Each row is one of 21 crystals of space group P-6m2 that contain germanium, with its elastic constant C11, mean nearest-neighbour distance and elastic constant C12 as calculated with MACE-MPA-0 in MACE.

```
crystal      C11 (GPa)  mean nearest-neighbour distance (Å)  C12 (GPa)
TiCo4Ge          302.9                                2.392     170.60
ZrCo6Si3Ge3      302.8                                2.391     117.91
Ti4SiGe          276.7                                2.614     161.58
Co4GeSn          273.6                                2.415     196.28
Ni4PtGe          269.1                                2.430     213.24
Ru4GeSn          265.7                                2.563     276.95
Cr3Co3Ge2        258.6                                2.406     148.12
Ni2Pt2SiGe       257.2                                2.466     216.57
ScTaGeO          232.3                                2.359     103.65
Pt4SiGe          190.0                                2.573     316.63
Pt4GePb          181.6                                2.674     206.67
Ni2GeP           168.4                                2.379     125.28
Pd4GeSn          166.4                                2.659     175.35
SiGe3            140.8                                2.436      51.57
NdGaGe           127.4                                2.722      48.67
GdGaGe           124.0                                2.690      56.84
LaGaGe           115.4                                2.764      44.39
LuGaGe           103.7                                2.639      67.27
BaCaZn2Ge2        99.3                                2.806      31.03
Ge3C              88.9                                2.131      28.90
Na2GeSnO4         51.6                                2.142     161.19
```

If we look down the mean nearest-neighbour distance column, BaCaZn2Ge2 has the largest mean nearest-neighbour distance, 2.806 Å, while Ge3C has the smallest mean nearest-neighbour distance, 2.131 Å. Here the elastic constant C11 doesn't say much about the mean nearest-neighbour distance, and the two don't line up in any clear way.